Calculated values of the band gap and effective electron mass follow for 10 crystals of three elements. The method is LDA, and the program is SIESTA 5.4.2. The structures used here are those relaxed with PBE. Unlike the other columns, the mean atomic mass is fixed by the chemical formula.

| crystal | structure | band gap (eV) | mean atomic mass (u) | electron mass (mₑ) |
|---|---|---|---|---|
| Si2SnO6 | C222 | 3.105 | 30.10 | 1.75 |
| Nb2Pb2O7 | Fd-3m | 1.072 | 64.75 | 0.92 |
| ZrHf3O8 | Pmm2 | 4.245 | 62.89 | 0.84 |
| Rb2SnCl6 | P4/mnc | 2.289 | 55.82 | 0.60 |
| HfWO5 | I4mm | 1.291 | 63.19 | 0.42 |
| Sc2InN3 | Immm | 1.020 | 41.13 | 0.40 |
| Hf3Ge3N8 | P-6 | 1.394 | 61.82 | 0.33 |
| Ca3ZnO4 | Pm-3m | 1.056 | 31.20 | 0.19 |
| AlIn3O6 | Cm | 0.842 | 46.74 | 0.16 |
| Ga5As2P3 | R3m | 0.661 | 59.14 | 0.05 |

Highest value of band gap: ZrHf3O8, 4.245 eV. Lowest value: Ga5As2P3, 0.661 eV. In most cases, a crystal whose effective electron mass is larger also has a larger band gap. Nb2Pb2O7 and Rb2SnCl6 run against this tendency. Nb2Pb2O7 has the larger effective electron mass, 0.92 mₑ against 0.60 mₑ, but its band gap, 1.072 eV, is smaller than the 2.289 eV of Rb2SnCl6.